## Worked example: density of states near the Fermi level, mean nearest-neighbour distance and formation energy of crystals of space group R-3m that contain platinum

Below are 11 crystals of space group R-3m that contain platinum. For each one the density of states near the Fermi level, mean nearest-neighbour distance and formation energy were calculated with PBEsol, using VASP.

| crystal | DOS within 0.2 eV of the Fermi level (states/eV per atom) | mean nearest-neighbour distance (Å) | formation energy (eV/atom) |
|---|---|---|---|
| Cu5Pt | 0.42 | 2.37 | 0.39 |
| PtRh | 1.68 | 2.72 | 0.00 |
| Cu6Pt | 0.33 | 2.52 | -0.02 |
| Cu4Pt | 0.34 | 2.52 | -0.04 |
| Fe3Ni4Pt | 1.04 | 2.52 | -0.04 |
| Fe3PtSiS2 | 0.85 | 2.30 | -0.13 |
| Co3PtGeS2 | 0.87 | 2.26 | -0.13 |
| AlNi2Cu4Pt | 0.51 | 2.46 | -0.13 |
| Li4AlAgPt2 | 0.27 | 2.53 | -0.42 |
| FePtSi4 | 0.44 | 2.31 | -0.50 |
| PtSnO2 | 0.40 | 2.06 | -0.70 |

Is the density of states near the Fermi level related to the formation energy here? The table shows no clear link. PtRh has the highest density of states near the Fermi level in the table, 1.68 states/eV per atom. The lowest density of states near the Fermi level belongs to Li4AlAgPt2, with 0.27 states/eV per atom.